Calculated mean nearest-neighbour distance and density of states near the Fermi level of films with (111) faces

The following table contains calculated mean nearest-neighbour distance and density of states near the Fermi level for 14 films with (111) faces. All calculations used PBE and were run in VASP.

```
crystal,crystal structure,film,mean nearest-neighbour distance (Å),DOS within 0.2 eV of the Fermi level (states/eV per atom)
Ni3Sb2As4(111),–,"10 Å, Sb at the surface",2.54,0.642
Ag(111),fcc,21.5 Å,2.92,0.291
Be2B(111),antifluorite,10.6 Å,1.95,0.321
CoPd3(111),Cu3Au type,4.5 Å,2.58,1.524
NiSi2(111),fluorite,6.3 Å,2.33,0.465
Lu2Ga3Tl3(111),–,"10 Å, Tl at the surface",2.95,0.465
Co(111),fcc,10.2 Å,2.45,1.147
Li2Zn3Au(111),–,"11 Å, Au at the surface",2.54,0.310
Rh(111),fcc,4.4 Å,2.65,1.862
Sn(111),–,"8 Å, Sn at the surface",3.29,0.740
Cu(111),fcc,16.8 Å,2.56,0.319
GaNi3(111),Cu3Au type,8.3 Å,2.49,0.986
Fe(111),bcc,6.5 Å,2.39,1.111
Au3Pt2(111),–,"12 Å, Pt at the surface",2.86,0.580
```

For the crystals considered here, knowing the density of states near the Fermi level gives little indication of the mean nearest-neighbour distance. The values of mean nearest-neighbour distance span the interval between 1.95 Å, for Be2B(111), and 3.29 Å, for Sn(111). Be2B(111) and Cu(111) have almost the same density of states near the Fermi level (0.321 states/eV per atom and 0.319 states/eV per atom) but clearly different values of mean nearest-neighbour distance (1.95 Å and 2.56 Å).